## Minimum optical phonon frequency, elastic constant C33 and Poisson's ratio of crystals that contain phosphorus

The table lists minimum optical phonon frequency, elastic constant C33 and Poisson's ratio for 8 crystals that contain phosphorus. All values were calculated with PET-OMAD-S in UPET.

| crystal | structure | min. optical phonon at Γ (cm⁻¹) | C33 (GPa) | Poisson's ratio |
|---|---|---|---|---|
| NaHgP | P6_3mc | 23 | 38.06 | 0.283 |
| Al2Ga4Sb3P3 | P3m1 | 32 | 132.06 | 0.287 |
| BSbAsP | R3m | 52 | 89.50 | 0.319 |
| AlPSe4 | I-4 | 57 | 33.89 | 0.240 |
| KZnP | P6_3/mmc | 57 | 42.47 | 0.216 |
| Ca2PI | R-3m | 68 | 50.75 | 0.241 |
| CuSiP2 | I-42d | 91 | 120.20 | 0.422 |
| Mg3P2 | P-3m1 | 155 | 96.10 | 0.304 |

Knowing the elastic constant C33 of a crystal here says little about its minimum optical phonon frequency. Of all entries, Mg3P2 has the highest minimum optical phonon frequency (155 cm⁻¹). NaHgP has the lowest (23 cm⁻¹).